# Crystals of four elements compared by mean nearest-neighbour distance, Debye temperature and longitudinal speed of sound

The table lists the mean nearest-neighbour distance, Debye temperature and longitudinal speed of sound of 15 crystals of four elements, calculated with MACE-MPA-0 in MACE 0.3.16.

<table>
<tr><th>crystal</th><th>structure</th><th>mean nearest-neighbour distance (Å)</th><th>elastic Debye temperature (K)</th><th>longitudinal speed of sound (km/s)</th></tr>
<tr><td>SiGeN2O</td><td>P2_1</td><td>1.71</td><td>606</td><td>7.11</td></tr>
<tr><td>ZrHfNb2O8</td><td>Cm</td><td>2.06</td><td>340</td><td>5.63</td></tr>
<tr><td>La2ScTiO6</td><td>Fm-3m</td><td>2.14</td><td>417</td><td>6.40</td></tr>
<tr><td>NbMo3C2N2</td><td>P3m1</td><td>2.18</td><td>640</td><td>8.23</td></tr>
<tr><td>Ta2Nb3CN4</td><td>P3m1</td><td>2.23</td><td>549</td><td>7.22</td></tr>
<tr><td>HfTaSiC</td><td>R3m</td><td>2.35</td><td>311</td><td>4.54</td></tr>
<tr><td>Y6ScInN8</td><td>P2/m</td><td>2.40</td><td>586</td><td>7.15</td></tr>
<tr><td>Al4FeHgS8</td><td>F-43m</td><td>2.40</td><td>366</td><td>5.77</td></tr>
<tr><td>La4BiSbO4</td><td>P4/mmm</td><td>2.63</td><td>246</td><td>4.03</td></tr>
<tr><td>HfWTe2Se2</td><td>P2/m</td><td>2.66</td><td>160</td><td>2.42</td></tr>
<tr><td>CdBiS2I</td><td>C2/m</td><td>2.69</td><td>165</td><td>2.73</td></tr>
<tr><td>ZnCdSn2Sb4</td><td>Ama2</td><td>2.72</td><td>141</td><td>3.10</td></tr>
<tr><td>InAuPd2Sn</td><td>P3m1</td><td>2.73</td><td>183</td><td>3.32</td></tr>
<tr><td>MnPdPtRu</td><td>Pmmm</td><td>2.74</td><td>370</td><td>5.03</td></tr>
<tr><td>K4AgAuBi2</td><td>C2/m</td><td>3.23</td><td>130</td><td>2.41</td></tr>
</table>

- In most pairs of crystals, the one with the larger mean nearest-neighbour distance has the lower longitudinal speed of sound.
- Compare Y6ScInN8 with ZrHfNb2O8: Y6ScInN8 has the larger mean nearest-neighbour distance (2.40 Å versus 2.06 Å) but the higher longitudinal speed of sound (7.15 km/s versus 5.63 km/s).
- Of all entries, K4AgAuBi2 reaches the largest mean nearest-neighbour distance (3.23 Å), while SiGeN2O stays at the smallest (1.71 Å).